**Table of formation energy and mean nearest-neighbour distance for crystals that contain cadmium**

The table contains 9 crystals that contain cadmium. For each crystal it shows the formation energy and mean nearest-neighbour distance, calculated with PBEsol+D3 in SIESTA.

```
crystal,formation energy (eV/atom),mean nearest-neighbour distance (Å)
Cd2PbS3 (I-4m2),-0.6218,2.557
ZnCd5SeS5 (P31m),-0.6950,2.437
Cd2HgTe3 (Pm),-0.1989,2.789
CdAu2SnS4 (I-42m),-0.2489,2.461
MgZnCdS3 (P3m1),-1.0039,2.388
MgCd7O8 (R3m),-1.3506,2.139
MgCdSe2 (P3m1),-0.8564,2.567
Cd2SeS (P3m1),-0.6143,2.551
Mg3Zn2CdO6 (Cm),-2.0479,1.987
```

- Cd2HgTe3 has the highest formation energy, -0.1989 eV/atom. Mg3Zn2CdO6 has the lowest, -2.0479 eV/atom.
- The formation energy and the mean nearest-neighbour distance tend to rise together: a higher formation energy usually goes with a larger mean nearest-neighbour distance.
- The tendency does not hold for CdAu2SnS4 and MgCdSe2. For CdAu2SnS4, the formation energy is -0.2489 eV/atom and the mean nearest-neighbour distance is 2.461 Å. For MgCdSe2, they are -0.8564 eV/atom and 2.567 Å. So CdAu2SnS4 has the higher formation energy but the smaller mean nearest-neighbour distance.